**Table of band gaps: crystals that contain selenium**

We ran PBEsol calculations in GPAW for 11 crystals that contain selenium, and the table shows the resulting band gaps. The structures used here were relaxed beforehand with r2SCAN. No calculation was needed for the mean atomic mass, because it is set by the formula of each crystal.

<table>
<tr><th>crystal</th><th>structure</th><th>band gap (eV)</th><th>mean atomic mass (u)</th></tr>
<tr><td>Ga2CdSe4</td><td>I-4</td><td>1.4</td><td>81.1</td></tr>
<tr><td>ZnCdSeS</td><td>R3m</td><td>1.0</td><td>72.2</td></tr>
<tr><td>ZrZnCu2Se4</td><td>I-42m</td><td>0.7</td><td>74.9</td></tr>
<tr><td>BaMgSe2O7</td><td>Ama2</td><td>0.6</td><td>39.2</td></tr>
<tr><td>InTlSe2</td><td>I4/mcm</td><td>0.5</td><td>119.3</td></tr>
<tr><td>Bi2SeO2</td><td>I4/mmm</td><td>0.3</td><td>105.8</td></tr>
<tr><td>Co4Se5S3</td><td>R3</td><td>0.0</td><td>60.6</td></tr>
<tr><td>BiAsSe</td><td>Pnma</td><td>0.0</td><td>121.0</td></tr>
<tr><td>TlCuSeS</td><td>P-4</td><td>0.0</td><td>94.7</td></tr>
<tr><td>GeSnSe4</td><td>Cmmm</td><td>0.0</td><td>84.5</td></tr>
<tr><td>CuSe</td><td>rock salt</td><td>0.0</td><td>71.3</td></tr>
</table>

In this table, band gap and mean atomic mass do not appear to be related in any clear way.

With PBEsol, calculated band gaps usually come out smaller than those from measurements.